### Results for crystals of three elements: density and effective electron mass

Below you will find density and effective electron mass of 10 crystals of three elements. The numbers come from PBEsol calculations run in VASP 6.6.1.

| crystal | structure | density (g/cm³) | electron mass (mₑ) |
|---|---|---|---|
| MgZnO2 | C2/m | 5.3 | 0.26 |
| GaIn6P7 | R3m | 4.7 | 0.06 |
| ZnCd4Se5 | I-4m2 | 5.6 | 0.06 |
| Na2Zr3Cl8 | R3m | 3.3 | 2.75 |
| ScGaO3 | C2/c | 4.3 | 0.45 |
| MnNi3F8 | P2/m | 4.7 | 2.31 |
| TiSiO4 | P6_3 | 1.9 | 2.77 |
| Mg4SnN4 | P-43m | 3.8 | 0.13 |
| Ga7As3P4 | Cm | 4.7 | 0.07 |
| Ga2InN3 | Cmc2_1 | 6.5 | 0.11 |

For density, the range runs from 1.9 g/cm³ for TiSiO4 up to 6.5 g/cm³ for Ga2InN3. Sorting by effective electron mass mostly sorts by density in reverse: crystals with a larger effective electron mass generally show a lower density. MnNi3F8 and Mg4SnN4 are a case where it does not hold. MnNi3F8 has 2.31 mₑ for effective electron mass and Mg4SnN4 has 0.13 mₑ, yet the density of MnNi3F8 is higher, at 4.7 g/cm³ against 3.8 g/cm³.